We calculated the formation energy and elastic constant C33 of 20 crystals of space group P3m1 that contain oxygen with MACE-MPA-0 in MACE. The table reports the results.

```
crystal     formation energy (eV/atom)  C33 (GPa)
NbAlCO                         -0.9499     337.85
YScTi2O6                       -3.1445     224.70
Zn2CdO3                        -1.3881     189.00
Zn5CuO6                        -1.3919     187.30
LaGdSeO2                       -3.2036     183.25
ZnCuO2                         -1.0414     172.09
CaMgZnO3                       -2.3264     167.53
LaLu2ScO6                      -3.6129     165.22
La2Lu2Y2O9                     -3.6210     162.65
MgZnCd4O6                      -1.4457     162.07
GdScO3                         -3.5463     161.88
LaGdO3                         -3.5817     145.46
CdCu3O4                        -0.6559     143.46
CaZn2Cd3O6                     -1.5416     143.33
CeLuO3                         -3.5775     142.06
La2LuScO6                      -3.5512     129.93
LiYTeO                         -1.9301     113.21
CuGeO2                         -0.8138     107.71
MgHg3S3O                       -0.5450      89.09
ScAlO3                         -3.2799      87.21
```

Within this set, knowing the elastic constant C33 of a crystal says little about its formation energy.

Such calculations cannot establish that all of these crystals can be made. Some of them have only been described on paper.